Band gap, mean nearest-neighbour distance, effective hole mass and longitudinal speed of sound for a set of crystals that contain iodine

The table below gives calculated values of the band gap, mean nearest-neighbour distance, effective hole mass and longitudinal speed of sound for 6 crystals that contain iodine. All calculations used AM05 as implemented in SIESTA 5.4.2.

| crystal | band gap (eV) | mean nearest-neighbour distance (Å) | hole mass (mₑ) | longitudinal speed of sound (km/s) |
|---|---|---|---|---|
| Cs4I3Br (Im-3m) | 4.0 | 3.92 | 0.9 | 2.21 |
| Cs4IBr3 (Im-3m) | 4.3 | 3.80 | 1.0 | 2.35 |
| K4I3Cl (Pm-3m) | 4.3 | 3.50 | 1.2 | 2.65 |
| InPbI3 (Cmcm) | 1.8 | 3.25 | 1.2 | 2.17 |
| K4ICl3 (Pm-3m) | 4.7 | 3.31 | 1.4 | 3.28 |
| K4H3I (Pm-3m) | 3.1 | 3.21 | 4.3 | 3.46 |

At 3.46 km/s, the longitudinal speed of sound of K4H3I is the highest in the table. That of InPbI3, 2.17 km/s, is the lowest. Across the table, effective hole mass and longitudinal speed of sound broadly rise together. Exceptions do occur. InPbI3 has a larger effective hole mass than Cs4IBr3 (1.2 mₑ against 1.0 mₑ), yet its longitudinal speed of sound is lower (2.17 km/s against 2.35 km/s). Separating the 3 crystals that contain potassium from the rest gives mean longitudinal speeds of sound of 3.13 km/s and 2.24 km/s, respectively.